Maximum atomic spin moments of crystals of space group P4/mmm

Using PBE+U in GPAW 26.7.0, we obtained the maximum atomic spin moments of 8 crystals of space group P4/mmm. The table shows them. The structures come from an earlier relaxation with PBE. Mean atomic masses are taken from the formula alone.

```
crystal,max. spin moment of an atom (μB),mean atomic mass (u)
Na5CoSO2,1.9,26
LiCoO2,2.9,24
Mg2TiMnO6,3.0,25
TiMnZn2O6,3.1,33
TiMnHg2O6,3.3,60
Sr2HfMnO6,3.4,50
NbFeSn2O6,4.2,48
MnCd3O4,4.5,57
```

Maximum atomic spin moment and mean atomic mass mostly rise together. A larger maximum atomic spin moment usually comes with a higher mean atomic mass. NbFeSn2O6 and TiMnHg2O6 go against this trend. The maximum atomic spin moment of NbFeSn2O6 is larger (4.2 μB against 3.3 μB). Yet its mean atomic mass is lower: 48 u against 60 u. For maximum atomic spin moment, MnCd3O4 stands at the top with 4.5 μB. Na5CoSO2 stands at the bottom with 1.9 μB.

These calculations do not show whether all of these crystals can be made. Some exist only on paper.